## Results for crystals that contain oxygen (effective electron mass, formation energy, density and mean nearest-neighbour distance)

I calculated the effective electron mass, formation energy, density and mean nearest-neighbour distance of 7 crystals that contain oxygen with PBEsol+D3(BJ)-ATM, using the unnamed plane-wave code, and the values are collected in the table below.

| crystal | structure | electron mass (mₑ) | formation energy (eV/atom) | density (g/cm³) | mean nearest-neighbour distance (Å) |
|---|---|---|---|---|---|
| SiCO4 | Cmmm | 0.456 | -1.07 | 3.922 | 1.6244 |
| ZrGeO4 | I-4m2 | 0.598 | -2.52 | 5.124 | 1.9239 |
| YAlO3 | Imma | 0.772 | -3.48 | 5.492 | 1.9440 |
| YAlO3 | I4/mcm | 0.619 | -3.46 | 5.537 | 1.9512 |
| YAlO3 | cubic perovskite | 0.441 | -3.38 | 5.565 | 1.9799 |
| AlGaIn2O6 | P-6m2 | 0.236 | -2.11 | 6.320 | 1.9545 |
| KLaHf2O6 | P4/mmm | 0.577 | -3.36 | 7.766 | 2.1925 |

I get the largest effective electron mass for YAlO3 (Imma) (0.772 mₑ) and the smallest effective electron mass for AlGaIn2O6 (0.236 mₑ). I see a general trend: a higher formation energy usually comes with a smaller effective electron mass.

An exception I noticed is ZrGeO4: its formation energy of -2.52 eV/atom is above the -3.38 eV/atom of YAlO3 (cubic perovskite), but its effective electron mass, 0.598 mₑ, is larger than the 0.441 mₑ I get for YAlO3 (cubic perovskite). I averaged the effective electron mass separately: 0.611 mₑ for the 3 crystals that contain yttrium, and 0.467 mₑ for the rest.